### Crystals that contain oxygen: calculated net spin moments per atom

The following table summarizes the net spin moments per atom of 9 crystals that contain oxygen, as calculated with GPAW with local orbitals at the PBEsol level. Prior to these calculations, all structures were relaxed at the PBE level. Unlike the other columns, the mean atomic mass is determined by the composition alone and was not calculated.

```json
[
  {"crystal": "Fe4S3O3 (R32)", "mean atomic mass (u)": 37, "net moment per atom (μB)": 0.99},
  {"crystal": "Fe3Au3O8 (R32)", "mean atomic mass (u)": 63, "net moment per atom (μB)": 0.59},
  {"crystal": "LiFeAs2O7 (C2)", "mean atomic mass (u)": 30, "net moment per atom (μB)": 0.45},
  {"crystal": "TaFePb2O6 (Pmm2)", "mean atomic mass (u)": 75, "net moment per atom (μB)": 0.43},
  {"crystal": "Cd2CoTeO6 (Fm-3m)", "mean atomic mass (u)": 51, "net moment per atom (μB)": 0.32},
  {"crystal": "CoPb2TeO6 (Fm-3m)", "mean atomic mass (u)": 70, "net moment per atom (μB)": 0.31},
  {"crystal": "CaCu3Sn4O12 (Im-3)", "mean atomic mass (u)": 45, "net moment per atom (μB)": 0.15},
  {"crystal": "CaCu3Ru4O12 (Im-3)", "mean atomic mass (u)": 41, "net moment per atom (μB)": 0.00},
  {"crystal": "MoSnO4 (Cmmm)", "mean atomic mass (u)": 46, "net moment per atom (μB)": 0.00}
]
```

Within this set, the net spin moment per atom and the mean atomic mass appear to be unrelated. A mean net spin moment per atom of 0.61 μB is obtained for the 4 crystals that contain iron, and one of 0.16 μB for the remaining crystals.